Density of states near the Fermi level, volume per atom and maximum atomic spin moment of crystals that contain manganese

Table entries give the density of states near the Fermi level, volume per atom and maximum atomic spin moment for 12 crystals that contain manganese. These values come from revTPSS calculations carried out in VASP. Whether each of these crystals can actually be made is not shown by such calculations. Some are known only on paper.

| crystal | DOS within 0.2 eV of the Fermi level (states/eV per atom) | volume per atom (Å³) | max. spin moment of an atom (μB) |
|---|---|---|---|
| MnCdTeSe (P3m1) | 0.2 | 23.7 | 4.3 |
| MnBi (NiAs type) | 0.4 | 22.2 | 3.5 |
| MnZnTeSe (P3m1) | 0.3 | 21.0 | 4.2 |
| MnSb (NiAs type) | 0.6 | 19.4 | 3.2 |
| MnCoTe (half-Heusler) | 0.4 | 16.0 | 3.6 |
| MnPd (CsCl type) | 0.5 | 14.6 | 3.9 |
| MnPt3 (Cu3Au type) | 0.7 | 14.6 | 3.7 |
| MnGe2 (I4/mcm) | 0.5 | 14.2 | 1.7 |
| MnFeNiPt (P4mm) | 0.6 | 12.6 | 3.5 |
| MnAl (CsCl type) | 0.9 | 12.4 | 1.9 |
| Mn2FeSnC (P4/mmm) | 0.8 | 11.3 | 1.3 |
| MnNi3 (Cu3Au type) | 0.8 | 10.8 | 3.2 |

Where the volume per atom is larger, the density of states near the Fermi level is mostly lower. The tendency does not hold for MnSb and MnPd: MnSb has the larger volume per atom, 19.4 Å³ against 14.6 Å³, but a higher density of states near the Fermi level, 0.6 states/eV per atom against 0.5 states/eV per atom.

The mean density of states near the Fermi level is 0.3 states/eV per atom for the 3 crystals that contain tellurium. It is 0.6 states/eV per atom for all other crystals in the table. The volume per atom hardly separates MnFeNiPt (12.6 Å³) from MnAl (12.4 Å³). The density of states near the Fermi level does, with 0.6 states/eV per atom against 0.9 states/eV per atom. The density of states near the Fermi level ranges from 0.2 states/eV per atom for MnCdTeSe to 0.9 states/eV per atom for MnAl.